The following table presents calculated values of the effective electron mass and band gap for 13 crystals that contain hafnium. The calculations were performed in VASP with PBE.

| crystal | structure | electron mass (mₑ) | band gap (eV) |
|---|---|---|---|
| Ba2CaHf3O9 | Amm2 | 0.598 | 3.66 |
| MgHf2ZnO6 | Pmc2_1 | 0.428 | 3.54 |
| Ba2Sr2Zr3HfO12 | P-1 | 0.600 | 3.48 |
| Zr2HfO6 | I4/mmm | 0.882 | 3.38 |
| Zr3Hf2O10 | I4/mmm | 0.901 | 3.37 |
| HfTiSi2N4O2 | P1 | 1.864 | 2.47 |
| Zr2HfGeO8 | Imm2 | 0.638 | 2.12 |
| Hf2Ti3O10 | R-3m | 1.658 | 1.49 |
| ZrHfSiGeO8 | Pmmm | 0.319 | 1.34 |
| Sc2HfPbO6 | P4/mmm | 0.403 | 0.81 |
| Hf2Si3C5 | R3m | 0.738 | 0.77 |
| HfPdSn | half-Heusler | 0.501 | 0.38 |
| Zr3HfSe8 | P-4m2 | 0.523 | 0.38 |

No clear connection between the band gap and the effective electron mass can be discerned in these data.